Calculated substitution energy and change in volume per atom, zinc-doped crystals

Below are substitution energy and change in volume per atom for 10 zinc-doped crystals. All numbers come from our own PBEsol calculations in the unnamed code.

```
crystal,crystal structure,defect,substitution energy (eV),change in volume (%)
GaCuSe2,P3m1,"Zn-doped, cell of 36 atoms",-0.681,-0.79
Ti3AlC,Pm-3m,"Zn-doped, cell of 40 atoms",0.436,-0.18
GaInSe3,R32,"Zn-doped, cell of 30 atoms",0.708,-0.07
Ti5Al2C3,R-3m,"Zn-doped, cell of 40 atoms",0.719,-0.07
Al3NiPt,Cm,"Zn-doped, −0.5% biaxial strain in the (11-20) plane, cell of 30 atoms",0.873,-0.02
Ru,hcp,"Zn-doped, cell of 36 atoms",0.563,0.07
AlPt,P2_13,"Zn-doped, cell of 32 atoms",1.744,0.40
Al3GaO6,R3,"Zn-doped, cell of 40 atoms",3.072,0.40
Al4NiPt3,R3,"Zn-doped, cell of 32 atoms",0.832,1.18
Co3PtSi4,R3,"Zn-doped, cell of 32 atoms",2.651,1.89
```

The table shows the change in volume per atom mostly following the substitution energy: higher substitution energy, larger change in volume per atom. Not every pair follows the pattern. For Zn-doped Ti5Al2C3 and Zn-doped Ru, the substitution energies are 0.719 eV and 0.563 eV, so Zn-doped Ti5Al2C3 has the higher substitution energy, yet the changes in volume per atom are -0.07 % and 0.07 %, and the change in volume per atom of Zn-doped Ti5Al2C3 is the smaller one. All defects here are neutral. Their energies assume that atoms are exchanged with the pure elements.